# Crystals of space group Pm that contain sulfur: formation energy and lattice parameter b from calculation

Using VASP, the formation energy and lattice parameter b of the 11 crystals of space group Pm that contain sulfur collected in this table were computed with PBE+D3(BJ).

```
crystal       formation energy (eV/atom)  b (Å)
VWMo2S8                          -0.8273  3.159
NbRe3Se4S4                       -0.5930  3.160
Nb2W2SeS7                        -1.0013  3.242
Mo4Te3S5                         -0.6781  3.276
Ti2Ta2Se3S5                      -1.0807  3.345
NbW3Te4Se2S2                     -0.4454  3.368
HfPt3Se7S                        -0.5747  3.705
Sn4Te3S5                         -0.3256  3.791
SnTeS                            -0.2700  3.864
In8Te2Se5S                       -0.4220  4.089
In8Te3Se3S2                      -0.4068  4.112
```

Crystals with a larger lattice parameter b tend to have a higher formation energy as well. An exception is Ti2Ta2Se3S5: its lattice parameter b (3.345 Å) is larger than that of NbRe3Se4S4 (3.160 Å), yet its formation energy, -1.0807 eV/atom, is lower than that of NbRe3Se4S4 (-0.5930 eV/atom). In8Te2Se5S and Sn4Te3S5 provide a further exception: with 4.089 Å, the lattice parameter b of In8Te2Se5S is larger than the 3.791 Å of Sn4Te3S5, while the formation energy of In8Te2Se5S, at -0.4220 eV/atom, is lower than that of Sn4Te3S5 (-0.3256 eV/atom). Averaged over the 6 entries that contain tellurium, the lattice parameter b is 3.750 Å, whereas the remaining crystals average 3.322 Å.